Listed here are 12 crystals that contain carbon together with their density and bulk modulus, which were computed with PET-OMat-S using UPET 0.3.1.

```
crystal     structure  density (g/cm³)  bulk modulus (GPa)
TaGaC2         P6_3mc              8.4               151.9
Ta3Nb2C5         R-3m             11.6               303.8
Hf2TaC3          Immm             13.2               257.1
TaNbCrC3         Imm2              9.4               267.5
Si4Ge3SnC8        R3m              4.8               174.3
HfTa5C6         P-3m1             14.0               298.5
NbSi2C3          P3m1              4.3               192.5
Ti2C            Fd-3m              4.4               137.4
Li3NiC4          Immm              2.6                69.2
Ta4MoC5          R-3m             13.2               318.4
HfV3C4           C2/m              8.0               257.4
Si5Ge2SnC4       P3m1              4.3               120.0
```

- In general, a higher density goes along with a higher bulk modulus in this set.
- The tendency does not hold for every pair. TaGaC2 has the higher density (8.4 g/cm³ against 4.3 g/cm³ for NbSi2C3), yet its bulk modulus of 151.9 GPa is lower than that of NbSi2C3, at 192.5 GPa.
- Another case of this kind is found in Hf2TaC3 and TaNbCrC3. At 13.2 g/cm³, the density of Hf2TaC3 is higher than the 9.4 g/cm³ of TaNbCrC3, but the bulk modulus of Hf2TaC3, 257.1 GPa, is lower than the 267.5 GPa of TaNbCrC3.